# Distance to the site's neighbours and maximum gap near the Fermi level of point defects in crystals that contain molybdenum: calculated values

Below are the distance to the site's neighbours and maximum gap near the Fermi level of 17 point defects in crystals that contain molybdenum, all calculated with rev-vdW-DF2 using VASP 6.6.1.

```
crystal	crystal structure	defect	mean distance to neighbours (Å)	max. gap near the Fermi level (eV)
WMoSeS3	R3m	As-doped, −1.5% biaxial strain in the (0001) plane, cell of 24 atoms	2.57	0.82
Mo4Te5Se3	Pm	S-doped, cell of 24 atoms	2.44	0.54
WMoTeS3	P3m1	Se-doped, cell of 24 atoms	2.55	0.54
W3MoSe6S2	P3m1	16.7% Br	2.65	0.42
WMoO4	P-6m2	Cr-doped, +2% biaxial strain in the (0001) plane, cell of 24 atoms	2.03	0.26
WMo3Te4Se4	Pm	25% As	2.56	0.39
WMo3Se8	Pmm2	Nb-doped, cell of 24 atoms	2.57	0.71
WMoTe2Se2	P3m1	As-doped, cell of 24 atoms	2.54	0.41
WMoSe3S	P3m1	Br-doped, cell of 24 atoms	2.64	0.67
Mo4Te3Se3S2	P3m1	Sb-doped, cell of 36 atoms	2.80	0.22
MoSe2	P6_3/mmc	Nb-doped, +3.6% biaxial strain in the (0001) plane, cell of 24 atoms	2.59	0.40
W3MoSe4S4	Pmm2	Te-doped, cell of 24 atoms	2.71	0.65
WMo3Se3S5	Pm	Cl-doped, cell of 24 atoms	2.53	0.54
Mo2Se3S	P3m1	Br-doped, cell of 24 atoms	2.65	0.41
Mo2SeS3	P3m1	P-doped, cell of 24 atoms	2.42	0.44
WMoTe3S	P3m1	Br-doped, cell of 24 atoms	2.67	0.31
MoO3	P2_1/m	8.33% N	1.81	0.94
```

Across the table, the distance to the site's neighbours and the maximum gap near the Fermi level vary without a clear pattern between them. In this set, MoO3 with 8.33% N has the largest maximum gap near the Fermi level and Sb-doped Mo4Te3Se3S2 the smallest maximum gap near the Fermi level, with values of 0.94 eV and 0.22 eV.